Calculations with r2SCAN in VASP 6.6.1 yield the maximum atomic spin moment and maximum gap near the Fermi level of 8 point defects in crystals that contain oxygen, which the table collects.

| crystal | crystal structure | defect | max. spin moment of an atom (μB) | max. gap near the Fermi level (eV) |
|---|---|---|---|---|
| WO3 | P6/mmm | 11.1% Cu | 1.067 | 0.30 |
| ZnCu2O4 | I4_1/a | Cu-on-Zn antisite, cell of 28 atoms | 0.628 | 0.36 |
| LuYTa2O8 | C2 | Mo-doped, cell of 24 atoms | 0.800 | 2.32 |
| SiO2 | P6_322 | Sb-doped, cell of 36 atoms | 0.258 | 3.03 |
| Zr3TiO8 | P-43m | 6.25% N | 0.423 | 3.12 |
| ZrHf3O8 | Amm2 | Y-doped, cell of 24 atoms | 0.398 | 3.86 |
| GaHO2 | Pmn2_1 | Mg-doped, cell of 32 atoms | 0.232 | 4.00 |
| Si2GeO6 | C2 | Al-doped, cell of 36 atoms | 0.213 | 5.17 |

Of the crystals in the table, WO3 with 11.1% Cu has the largest maximum atomic spin moment, 1.067 μB, and Al-doped Si2GeO6 the smallest maximum atomic spin moment, 0.213 μB. In most cases, where the maximum atomic spin moment is larger, the maximum gap near the Fermi level is smaller. The tendency does not hold for Mo-doped LuYTa2O8 and the Cu-on-Zn antisite in ZnCu2O4. Although Mo-doped LuYTa2O8 has a larger maximum atomic spin moment (0.800 μB, compared with 0.628 μB), its maximum gap near the Fermi level is larger: 2.32 eV against 0.36 eV.